Calculated values of density and mean nearest-neighbour distance across crystals that contain aluminium

What follows is a table of density and mean nearest-neighbour distance for 18 crystals that contain aluminium, computed with UPET at the PET-MAD-S 1.6 level. No calculation is needed for the mean atomic mass, which is obtained from the composition given by the formula.

```
crystal        structure  mean atomic mass (u)  density (g/cm³)  mean nearest-neighbour distance (Å)
AlGa3In4PN7           Pm                 51.53             6.04                                 2.02
Al2Ga2As3P          Fmm2                 56.14             4.19                                 2.41
Ti3AlB             Pm-3m                 36.28             3.89                                 2.31
AlIn4P5               Cm                 64.11             4.33                                 2.48
AlGa3Sb4            P3m1                 90.40             5.16                                 2.66
SrAl3Ge3Pb2H3         R3                 66.99             5.59                                 2.11
ZnAlPd4           Pmn2_1                 86.34            10.02                                 2.56
AlW7                P2/m                164.23            17.30                                 2.72
Al3Ga2AsP4            Cm                 41.92             3.34                                 2.37
AlGaIn2N4           P3m1                 47.80             6.03                                 1.99
AlAuSe2             P3m1                 95.47             6.23                                 2.44
AlGa2InP4             Cm                 50.64             3.90                                 2.38
Al3Sb2As           I-4m2                 66.56             4.06                                 2.59
AlCu2Ag             P3m1                 65.49             7.97                                 2.52
AlCd           CsCl type                 69.70             5.90                                 2.94
NbAlMo              P3m1                 71.95             7.32                                 2.72
Y2AlGe2Sn           C2/m                 78.13             5.92                                 2.84
YAl2Ga4InN8           Pm                 40.54             5.43                                 1.94
```

Across the table, crystals with a higher mean atomic mass tend to have a larger mean nearest-neighbour distance as well, although the trend is not strict. Set against AlCd, AlAuSe2 breaks the pattern: with 95.47 u its mean atomic mass is higher than the 69.70 u of AlCd, but with 2.44 Å its mean nearest-neighbour distance is smaller than the 2.94 Å of AlCd. The mean nearest-neighbour distance is largest for AlCd, with 2.94 Å, and smallest for YAl2Ga4InN8, with 1.94 Å. A close match in mean atomic mass does not imply a close match in mean nearest-neighbour distance, as the comparison of SrAl3Ge3Pb2H3 and Al3Sb2As shows: their mean atomic masses are 66.99 u and 66.56 u, their mean nearest-neighbour distances 2.11 Å and 2.59 Å.